Below are the mean nearest-neighbour distance and band gap of 10 crystals of space group C2/m that contain tellurium. All values come from calculations with PBEsol in SIESTA.

\begin{tabular}{lrr}
\hline
crystal & mean nearest-neighbour distance (Å) & band gap (eV) \\
\hline
Pb3Te2Se & 3.13 & 0.58 \\
Pb5Te2Se3 & 3.10 & 0.47 \\
Mg3Te2S & 2.78 & 0.35 \\
SnPb3Te2Se2 & 3.08 & 0.27 \\
Sn2Pb2Te3Se & 3.10 & 0.19 \\
MgHgTe10 & 2.86 & 0.00 \\
Zn2Si2Te3S3 & 2.44 & 0.00 \\
NbV2Te6 & 2.66 & 0.00 \\
Hg2Sn2Te3Se & 2.97 & 0.00 \\
Cd2Sn2Te3Se & 2.97 & 0.00 \\
\hline
\end{tabular}

Among the crystals, 4 contain lead. Their mean band gap is 0.38 eV, while the other crystals have a mean of 0.06 eV. There is a general trend in the table. When the mean nearest-neighbour distance is larger, the band gap is in most cases larger as well. The trend does not hold for Hg2Sn2Te3Se and Mg3Te2S. Although Hg2Sn2Te3Se has the larger mean nearest-neighbour distance, 2.97 Å compared with 2.78 Å, its band gap of 0.00 eV is smaller than that of Mg3Te2S, 0.35 eV.